A table of films with (100) faces with their net spin moment per atom and density of states near the Fermi level

For 21 films with (100) faces, the net spin moment per atom and density of states near the Fermi level given below were calculated with PBEsol using VASP. The structures used here had first been relaxed with PBE.

```
crystal         crystal structure                    film  net moment per atom (μB)  DOS within 0.2 eV of the Fermi level (states/eV per atom)
CeAsS(100)                 P4/nmm                   3.9 Å                      0.22                                                        1.9
CeAl2Ga2(100)              I4/mmm                   4.2 Å                      0.21                                                        1.8
Ni2Au(100)                   C2/m                  19.6 Å                      0.37                                                        1.6
Co3NiCu2(100)                C2/m                   8.3 Å                      0.94                                                        1.4
NiPt2Mo(100)                    –  9 Å, Ni at the surface                      0.00                                                        1.2
FePt2Mo(100)                    –  9 Å, Fe at the surface                      0.74                                                        1.0
HfCoNiSi2(100)              I-4m2                   5.6 Å                      0.03                                                        1.0
Fe2As(100)                 P4/nmm                   9.2 Å                      1.42                                                        0.9
FeCoPd(100)                  I4mm                   5.8 Å                      1.74                                                        0.9
VAl3(100)                  I4/mmm                   3.8 Å                      0.40                                                        0.8
Mn2Al5(100)                P4/mbm                   4.4 Å                      0.76                                                        0.8
LiFeAs(100)                P4/nmm                   7.6 Å                      0.54                                                        0.7
FeCoB2(100)                Pmn2_1                   9.0 Å                      0.28                                                        0.6
YMnAs2(100)                P4/nmm                   7.7 Å                      0.55                                                        0.6
MoO2(100)                P4_2/mnm                  11.7 Å                      0.60                                                        0.5
VO2(100)                 P4_2/mnm                  13.7 Å                      0.34                                                        0.5
V2SeO3(100)                     –  9 Å, Se at the surface                      0.34                                                        0.5
TiTaO4(100)                 I-4m2                   7.9 Å                      0.07                                                        0.4
V2SO3(100)                      –   9 Å, S at the surface                      0.33                                                        0.4
TiVO4(100)                  I-4m2                   7.5 Å                      0.13                                                        0.4
MnO2(100)                  rutile                  11.1 Å                      1.00                                                        0.3
```

The largest net spin moment per atom belongs to FeCoPd(100), at 1.74 μB. The smallest belongs to NiPt2Mo(100), at 0.00 μB. No clear link between net spin moment per atom and density of states near the Fermi level can be seen in these values.